Below we give the band gaps for 7 crystals of space group Cmc2_1 that contain oxygen, as calculated with r2SCAN+rVV10 in VASP. The geometries stem from an earlier relaxation at the PBEsol level. We obtain the mean atomic mass from the chemical formula, not from the calculations.

```
crystal   mean atomic mass (u)  band gap (eV)
MgHg2O3                   78.9           0.00
Cs2VAgO4                  61.1           3.13
Cs2LiVO4                  48.5           4.39
MgZn2O3                   33.8           2.11
Li2SnO3                   30.1           2.65
Na2FeO3                   25.0           0.69
Li2FeO3                   19.6           0.74
```

No systematic connection between band gap and mean atomic mass appears in these data. The table spans band gap values between 0.00 eV, for MgHg2O3, and 4.39 eV, for Cs2LiVO4.